# Ionisation energy and band gap for a set of films that contain nitrogen

For 7 films that contain nitrogen, the ionisation energy and band gap given here were calculated with HSEsol, using the unnamed code. All structures used here were previously relaxed with PBE.

| crystal | crystal structure | film | ionisation energy (eV) | band gap (eV) |
|---|---|---|---|---|
| La4Se3N2(100) | Pnnm | 14.4 Å | 3.6 | 1.1 |
| Sc3AlN4(010) | C2/m | 7.8 Å | 4.0 | 1.7 |
| YScIn2N4(11-20) | – | 7 Å, Y at the surface | 4.8 | 2.1 |
| ScInN2(11-20) | – | 7 Å, Sc at the surface | 5.3 | 2.3 |
| ScAlIn2N4(010) | Cm | 5.2 Å | 5.3 | 1.7 |
| Al9SbAs2N6(100) | – | 10 Å, Sb at the surface | 5.6 | 2.0 |
| BN(110) | zinc blende | 11.5 Å | 7.6 | 3.8 |

With 3.8 eV, BN(110) shows the largest band gap of the set, while La4Se3N2(100), with 1.1 eV, shows the smallest. The band gap and the ionisation energy tend to increase together: where the band gap is larger, the ionisation energy is mostly higher too. The tendency does not hold for YScIn2N4(11-20) and ScAlIn2N4(010). With a band gap of 2.1 eV, YScIn2N4(11-20) exceeds ScAlIn2N4(010) (1.7 eV) in this respect, but its ionisation energy of 4.8 eV is lower than that of ScAlIn2N4(010), which is 5.3 eV.